# Crystals of space group P6_3/mmc: formation energy and transverse speed of sound

The following table gathers calculated formation energy and transverse speed of sound for 6 crystals of space group P6_3/mmc. The calculations were performed in GPAW 26.7.0 at the r2SCAN level. Unlike the other columns, the mean atomic mass is fixed by the formula alone and was not calculated.

```
crystal,formation energy (eV/atom),transverse speed of sound (km/s),mean atomic mass (u)
AlN,-1.491,6.2,20.49
Li2S,-1.327,3.9,15.31
Na3Sb,-0.571,2.3,47.68
CsLiS,-1.331,2.3,57.30
NaCuAs,-0.289,2.2,53.82
NaAuTe,-0.619,1.3,115.85
```

Of the crystals in the table, AlN has the highest transverse speed of sound, at 6.2 km/s, and NaAuTe the lowest, at 1.3 km/s. A higher mean atomic mass tends to go with a lower transverse speed of sound in this table. Compare AlN with Li2S: the mean atomic mass is higher for AlN (20.49 u, against 15.31 u), whereas the transverse speed of sound is higher (6.2 km/s, against 3.9 km/s). The 3 crystals that contain sodium have a mean transverse speed of sound of 1.9 km/s, the remainder one of 4.1 km/s.